# Calculated formation energy and mean nearest-neighbour distance for crystals of space group P6_3/mmc that contain aluminium

Below are formation energy and mean nearest-neighbour distance of 18 crystals of space group P6_3/mmc that contain aluminium. All values were calculated in the unnamed code with r2SCAN.

\begin{tabular}{lrr}
\hline
crystal & formation energy (eV/atom) & mean nearest-neighbour distance (Å) \\
\hline
TiAlMo2C2 & -0.562 & 2.23 \\
V2AlN & -0.890 & 2.17 \\
Al3Ag & 0.237 & 2.64 \\
Zr2AlN & -1.211 & 2.45 \\
Al3Co & -0.378 & 2.42 \\
TiAl3 & -0.359 & 2.76 \\
Al3Rh & -0.699 & 2.50 \\
ScAlO3 & -3.569 & 1.91 \\
Ti2Al & -0.353 & 2.67 \\
Zr2Al3C4 & -0.663 & 2.11 \\
Hf2AlN & -1.171 & 2.41 \\
Ti2AlN & -1.298 & 2.26 \\
Nb2Al3Cu & -0.486 & 2.62 \\
ZrAlNi2 & -0.643 & 2.51 \\
AlPt2 & -0.843 & 2.58 \\
LaAl3 & 0.228 & 2.89 \\
AlCuS2 & -0.859 & 2.20 \\
YAl3 & -0.482 & 2.83 \\
\hline
\end{tabular}

Of all entries, LaAl3 has the largest mean nearest-neighbour distance and ScAlO3 the smallest mean nearest-neighbour distance, at 2.89 Å and 1.91 Å. Crystals with a larger mean nearest-neighbour distance mostly have a higher formation energy. The trend does not hold for Zr2AlN and Zr2Al3C4. Zr2AlN has the larger mean nearest-neighbour distance, 2.45 Å against 2.11 Å, but its formation energy is lower, -1.211 eV/atom against -0.663 eV/atom. The series Ti2AlN 2.26 Å, Zr2AlN 2.45 Å, Hf2AlN 2.41 Å changes one element down a group without a steady change in the mean nearest-neighbour distance.